Computed band gaps for a set of crystals that contain nitrogen

We start with 20 crystals that contain nitrogen. Their band gaps were calculated with PBEsol+D3(BJ) in GPAW, and the table shows the results. The structures themselves come from an earlier relaxation with PBEsol, not from the method used for the properties. The column with the mean atomic mass follows from the formula alone, not from the calculations.

```
crystal        structure  mean atomic mass (u)  band gap (eV)
Ba6LiBiN2          P-6m2                106.79          0.000
Ga5Sb2AsN2            C2                 69.51          0.000
Ga2SbN                Pm                 68.80          0.000
In2PN               P3m1                 68.66          0.000
GaIn2AsN2           P3m1                 67.05          0.000
Ga5As3N2              C2                 60.14          0.214
CdGeN2              P3m1                 53.26          0.000
BaCSNCl           P2_1/m                 46.17          3.909
Ga2PN                 Pm                 46.11          0.000
Ga2PN               P3m1                 46.11          0.000
Al3Ga2In3P3N5         Cm                 45.49          0.000
InAlN2              P3m1                 42.45          0.932
ZnGeN2            Pna2_1                 41.51          1.869
Ca4ZnCdN4           Cmmm                 39.41          0.326
CaGeN2             I-42d                 35.18          2.802
AlGa2N3             Imm2                 34.74          2.527
AgNO3               R-3c                 33.97          1.512
KNO2                Imm2                 21.28          2.448
SiC2N4             Pn-3m                 15.45          4.210
LiNO3               R-3c                 13.79          3.064
```

The mean atomic mass runs against the band gap here. In most pairs of crystals, the one with the larger band gap has the lower mean atomic mass. Not every pair follows this pattern. Compare BaCSNCl and Ca4ZnCdN4: BaCSNCl has the larger band gap, 3.909 eV to 0.326 eV, and still its mean atomic mass, 46.17 u, is higher than the 39.41 u of Ca4ZnCdN4.